Below are 9 crystals of space group Cmmm. For each, the table gives density of states near the Fermi level and maximum atomic spin moment, calculated with PBE in FLEUR. Structure relaxation was done separately, with PBEsol.

| crystal | DOS within 0.2 eV of the Fermi level (states/eV per atom) | max. spin moment of an atom (μB) |
|---|---|---|
| Fe2NiPt | 0.6 | 2.73 |
| Mn2Ni5Pt | 1.0 | 3.15 |
| Ni3Pt | 1.5 | 0.79 |
| Fe4Co5Pt | 0.9 | 2.63 |
| CrNiF4 | 0.6 | 3.00 |
| Co2Ni5Pt | 1.4 | 1.76 |
| Co2NiPt3 | 1.1 | 1.89 |
| Fe7Pt | 0.7 | 2.65 |
| FeNi3 | 1.0 | 2.67 |

Of the crystals listed, 4 contain iron. On average their density of states near the Fermi level is 0.8 states/eV per atom, against 1.1 states/eV per atom for the rest. In most cases, the maximum atomic spin moment is smaller when the density of states near the Fermi level is higher. This is a tendency, not a law. Take Mn2Ni5Pt and Fe7Pt. Mn2Ni5Pt has the higher density of states near the Fermi level, 1.0 states/eV per atom against 0.7 states/eV per atom. But its maximum atomic spin moment is larger, 3.15 μB against 2.65 μB.